For 9 films with (010) faces, the table gives the work function and net spin moment per atom calculated with AM05 in SIESTA. Relaxation of the structures had been done with PBEsol in advance.

| crystal | crystal structure | film | work function (eV) | net moment per atom (μB) |
|---|---|---|---|---|
| HfTaCrN3(010) | Imm2 | 8.7 Å | 2.8 | 0.28 |
| FeCo(010) | P2_1/m | 9.9 Å | 4.7 | 2.21 |
| Mn2AsP(010) | Pmc2_1 | 11.8 Å | 3.4 | 0.89 |
| TiVO4(010) | Cmmm | 9.8 Å | 5.0 | 0.17 |
| Zr2VCN2(010) | Imm2 | 6.7 Å | 2.8 | 0.05 |
| Fe2Co(010) | Fmmm | 4.0 Å | 4.6 | 2.37 |
| CoNi2Si3(010) | – | 10 Å, Co at the surface | 4.7 | 0.01 |
| Fe5Ni(010) | Cmmm | 7.8 Å | 4.6 | 2.18 |
| Fe3CoNiPd(010) | Amm2 | 5.5 Å | 4.4 | 1.90 |

Of the crystals in the table, 4 contain cobalt. Their mean work function is 4.6 eV, while the remaining ones average 3.7 eV. Across the table, knowing the work function of a crystal says little about its net spin moment per atom.